Calculated shear modulus and lattice parameter a for crystals of space group Pmm2

This entry collects shear modulus and lattice parameter a of 19 crystals of space group Pmm2, each obtained with LDA in CP2K 2026.2.

```
crystal,shear modulus (GPa),a (Å)
Cd4Te3Se,15.45,4.494
In4Sb3P,24.53,4.457
AlGaIn2Sb4,27.03,4.434
Hg4TeSe3,14.40,4.373
Cd4TeSe3,16.07,4.349
AlGa7Sb8,34.21,4.294
AlGaIn2Sb2As2,29.00,4.258
Zn3HgTe3S,23.88,4.237
ZnHgTeSe,19.54,4.236
SiGe2Pb,40.36,4.088
Al4SbAs3,39.71,4.068
Zn4TeSe3,29.80,4.036
Si4Ge6SnPb,50.40,4.003
InCuSeS,25.81,3.959
GaSb3As3P,23.25,3.954
Si7Sn,58.69,3.898
Si7Ge,65.09,3.829
AlBSbAs,52.97,3.756
B4SbAsP2,135.10,3.334
```

In general, the lattice parameter a is smaller where the shear modulus is higher. The tendency does not hold for AlGa7Sb8 and GaSb3As3P. With a higher shear modulus (34.21 GPa against 23.25 GPa), AlGa7Sb8 still has a larger lattice parameter a (4.294 Å against 3.954 Å). AlGaIn2Sb4 and ZnHgTeSe likewise break the trend. The shear modulus of AlGaIn2Sb4 is higher, at 27.03 GPa compared with 19.54 GPa, whereas its lattice parameter a is larger: 4.434 Å against 4.236 Å for ZnHgTeSe. The shear modulus decreases steadily through Zn4TeSe3 29.80 GPa, Cd4TeSe3 16.07 GPa, Hg4TeSe3 14.40 GPa, where a single element descends its group. The shear modulus of B4SbAsP2, 135.10 GPa, is the highest shear modulus listed, while that of Hg4TeSe3, 14.40 GPa, is the lowest shear modulus. Averaged over the 3 crystals that contain phosphorus, the shear modulus is 60.96 GPa, compared with 33.90 GPa for the rest.